**Crystals that contain indium: band gaps**

For 6 crystals that contain indium we have calculated the band gaps with optB88-vdW, using CP2K, and the results are collected in the following table. The structures used here are not relaxed with the present method but had been relaxed earlier with r2SCAN+D3(BJ). The mean atomic mass in the table is not a result of the calculations. It follows directly from the formula.

| crystal | structure | mean atomic mass (u) | band gap (eV) |
|---|---|---|---|
| InB5PN5 | P3m1 | 22.5 | 0.000 |
| InB3N4 | C2/m | 25.4 | 0.000 |
| InB3P2N2 | P2_1/m | 29.7 | 0.000 |
| In4SeS3 | P-6m2 | 79.3 | 0.610 |
| In2SeS | P6_3mc | 85.2 | 0.569 |
| InSe | R3m | 96.9 | 0.321 |

A higher mean atomic mass mostly goes together with a larger band gap in this table, although some crystals depart from this. Exceptions exist, and InSe and In4SeS3 provide one. Although InSe has the higher mean atomic mass of the two, 96.9 u against 79.3 u, its band gap of 0.321 eV is smaller than that of In4SeS3, 0.610 eV. If we separate the 3 crystals that contain selenium from the rest, the mean band gap is 0.500 eV in the first group and 0.000 eV in the second.